# Density of states near the Fermi level, work function and mean nearest-neighbour distance, films that contain tantalum

For 7 films that contain tantalum, density of states near the Fermi level, work function and mean nearest-neighbour distance as calculated with PBE using GPAW.

<table>
<tr><th>crystal</th><th>crystal structure</th><th>film</th><th>DOS within 0.2 eV of the Fermi level (states/eV per atom)</th><th>work function (eV)</th><th>mean nearest-neighbour distance (Å)</th></tr>
<tr><td>HfTi2TaSi4(010)</td><td>–</td><td>10 Å, Ta at the surface</td><td>0.684</td><td>4.272</td><td>2.5051</td></tr>
<tr><td>TiTaSi2(010)</td><td>–</td><td>8 Å, Ta at the surface</td><td>0.679</td><td>3.933</td><td>2.6418</td></tr>
<tr><td>TaSiAs(100)</td><td>P4/nmm</td><td>8.8 Å</td><td>0.504</td><td>4.573</td><td>2.5901</td></tr>
<tr><td>ScTaGa2Si2(100)</td><td>C2</td><td>8.9 Å</td><td>0.585</td><td>4.200</td><td>2.5677</td></tr>
<tr><td>Ti2TaC3(010)</td><td>Immm</td><td>6.6 Å</td><td>0.222</td><td>3.821</td><td>2.1391</td></tr>
<tr><td>Ta5WC6(010)</td><td>Cmmm</td><td>20.1 Å</td><td>0.359</td><td>3.785</td><td>2.1835</td></tr>
<tr><td>ZrTa4C5(010)</td><td>Immm</td><td>4.5 Å</td><td>0.450</td><td>3.159</td><td>2.1692</td></tr>
</table>

Where density of states near the Fermi level is higher, mean nearest-neighbour distance is mostly larger as well. Against the trend, HfTi2TaSi4(010) has a higher density of states near the Fermi level than TaSiAs(100), 0.684 states/eV per atom against 0.504 states/eV per atom, while its mean nearest-neighbour distance of 2.5051 Å is smaller than the 2.5901 Å of TaSiAs(100).